### The Poisson's ratio, elastic constant C12 and formation energy of crystals that contain titanium

This table collects the calculated Poisson's ratio, elastic constant C12 and formation energy of 8 crystals that contain titanium. All values come from PET-OMat-S calculations carried out in UPET.

\begin{tabular}{lrrrr}
\hline
crystal & structure & Poisson's ratio & C12 (GPa) & formation energy (eV/atom) \\
\hline
Ti2NbCN2 & I4mm & 0.244 & 191.90 & -1.25 \\
Ti2IrSi2 & P4/mbm & 0.250 & 156.06 & -0.91 \\
SrTiNi2Sb2 & R3m & 0.256 & 46.88 & -0.58 \\
Ti3Ge & Pm-3n & 0.322 & 76.86 & -0.41 \\
Ti6AlNi & Pm-3 & 0.324 & 69.56 & -0.21 \\
BaTiCuH6 & F-43m & 0.370 & 46.11 & -0.04 \\
TiMo & CsCl type & 0.480 & 152.39 & -0.03 \\
Ti2WSiC4 & P3m1 & 0.349 & 116.62 & 0.04 \\
\hline
\end{tabular}

Crystals with a higher Poisson's ratio tend to have a higher formation energy as well. One departure from the tendency involves BaTiCuH6 and Ti2WSiC4. Although BaTiCuH6 has the higher Poisson's ratio of the two, at 0.370 against 0.349, its formation energy of -0.04 eV/atom is lower than the 0.04 eV/atom of Ti2WSiC4. At 0.04 eV/atom, the formation energy of Ti2WSiC4 is the highest in the table. The formation energy of Ti2NbCN2, at -1.25 eV/atom, is the lowest.